# Point defects in crystals that contain aluminium compared by defect formation energy and gap between filled and empty levels

Listed below are 13 point defects in crystals that contain aluminium with their defect formation energy and gap between filled and empty levels, each worked out in Quantum ESPRESSO 7.5 with PBEsol.

| crystal | crystal structure | defect | defect formation energy (eV) | gap between filled and empty levels (eV) |
|---|---|---|---|---|
| AlInO3 | P6_3/mmc | In interstitial, cell of 31 atoms | 6.657 | 0.000 |
| AlInAsP | Pmm2 | Al-on-As antisite, cell of 32 atoms | 2.999 | 0.000 |
| AlInCu2O4 | R-3m | Li interstitial, cell of 33 atoms | 0.027 | 0.000 |
| AlGaPN | P3m1 | Ga vacancy, cell of 35 atoms | 2.864 | 0.000 |
| GaAlP2 | Cm | P vacancy (site 2 of 6), cell of 35 atoms | 3.489 | 0.000 |
| AlIn5N6 | P3m1 | N vacancy (site 5 of 6), cell of 35 atoms | 1.600 | 0.000 |
| AlInSbAs | R3m | Al-on-In antisite, cell of 28 atoms | -0.226 | 0.026 |
| YSc2AlN4 | C2/m | Y-on-Al antisite, cell of 32 atoms | -1.262 | 0.143 |
| Al3Ga2InN6 | P3m1 | In-on-Ga antisite (site 2 of 2), cell of 36 atoms | 1.475 | 1.030 |
| AlGa2As2P | I-4m2 | As-on-P antisite, cell of 30 atoms | 0.153 | 1.232 |
| Al4AsP3 | I-42m | P-on-As antisite, −0.5% biaxial strain in the (001) plane, cell of 40 atoms | -0.303 | 1.276 |
| Al2Ga5InN8 | I-4m2 | Al-on-Ga antisite (site 1 of 2), cell of 32 atoms | -1.728 | 1.827 |
| AlGaO3 | R-3 | Al-on-Ga antisite, cell of 40 atoms | -2.882 | 4.152 |

The 6 crystals that contain gallium have a mean gap between filled and empty levels of 1.373 eV. The others average 0.206 eV. The gap between filled and empty levels and the defect formation energy mostly pull in opposite directions here: a larger gap between filled and empty levels usually comes with a lower defect formation energy. Not every crystal fits, though. The In-on-Ga antisite in Al3Ga2InN6 has a larger gap between filled and empty levels than the Li interstitial in AlInCu2O4 (1.030 eV against 0.000 eV), yet a higher defect formation energy (1.475 eV against 0.027 eV). The As-on-P antisite in AlGa2As2P is a further exception. Its gap between filled and empty levels is larger than that of the Al-on-In antisite in AlInSbAs (1.232 eV against 0.026 eV), yet its defect formation energy is higher than that of the Al-on-In antisite in AlInSbAs (0.153 eV against -0.226 eV). All defects here are neutral. Their energies refer to atoms exchanged with the pure elements.